### Calculated longitudinal speed of sound, shear modulus and mean nearest-neighbour distance of crystals of four elements

Calculations with PET-OMAD-S in UPET yield the longitudinal speed of sound, shear modulus and mean nearest-neighbour distance of 10 crystals of four elements, which the table collects. The mean atomic mass requires no calculation of the crystal. It follows from the formula alone.

```
crystal            longitudinal speed of sound (km/s)  shear modulus (GPa)  mean atomic mass (u)  mean nearest-neighbour distance (Å)
LiYInP2 (Pmmm)                                   4.65                 30.2                  54.5                               2.6269
Al2In3SbN4 (Cm)                                  5.47                 48.5                  57.6                               2.0694
LaSc2AlN4 (P2/m)                                 7.13                 79.6                  39.0                               2.1709
Cd2Sn2AsP3 (Pc)                                  4.31                 26.6                  78.8                               2.5158
YScIn2N4 (Pm)                                    6.61                 95.0                  52.4                               2.2979
BeCd3TeSe3 (P3m1)                                3.70                 17.8                  88.8                               2.5030
Na3ScIn2S6 (C2/m)                                4.98                 30.0                  44.7                               2.6663
Cd2Pb3Te2S3 (R3m)                                3.29                 20.1                 119.8                               2.9034
ZnCdHgTe3 (Cm)                                   3.11                 15.5                 126.9                               2.6941
TaNbCN (R-3m)                                    6.56                152.2                  75.0                               2.1813
```

On the whole, a higher longitudinal speed of sound goes with a higher shear modulus. Compare LaSc2AlN4 and TaNbCN: the first has the higher longitudinal speed of sound, 7.13 km/s against 6.56 km/s, but its shear modulus is lower, 79.6 GPa against 152.2 GPa. Among the crystals, 4 contain nitrogen. Their shear moduli average 93.8 GPa, those of the others 23.4 GPa. YScIn2N4 and TaNbCN have nearly the same longitudinal speed of sound, 6.61 km/s and 6.56 km/s, but clearly different shear modulus: 95.0 GPa against 152.2 GPa. With 152.2 GPa, TaNbCN has the highest shear modulus of all, while the shear modulus of ZnCdHgTe3, 15.5 GPa, is the lowest in the table. Calculations of this kind do not show whether all of these crystals can be made, and some of them exist only on paper.